# Crystals of space group P4_2/m: calculated density and volume per atom

Listed here are 8 crystals of space group P4_2/m together with their density and volume per atom, as calculated in VASP 6.6.1 at the PBE level. The mean atomic mass is not a calculated result but follows directly from the formula.

| crystal | density (g/cm³) | volume per atom (Å³) | mean atomic mass (u) |
|---|---|---|---|
| LiBe3H6 | 0.95 | 7.00 | 4.00 |
| Si | 2.58 | 18.05 | 28.09 |
| P | 2.54 | 20.24 | 30.97 |
| MgH2 | 1.42 | 10.25 | 8.77 |
| Pd3PtSe4 | 8.38 | 20.56 | 103.78 |
| Ge | 5.40 | 22.34 | 72.63 |
| B | 2.60 | 6.89 | 10.81 |
| Li | 0.57 | 20.10 | 6.94 |

Ge has the largest volume per atom in the table, at 22.34 Å³, while B has the smallest, at 6.89 Å³. On the whole, the mean atomic mass tends to be higher where the volume per atom is larger. Li and B run against this trend. The volume per atom of Li is larger (20.10 Å³ versus 6.89 Å³), while its mean atomic mass is lower (6.94 u versus 10.81 u). PBE usually gives volumes slightly larger than measured, and so densities slightly too low.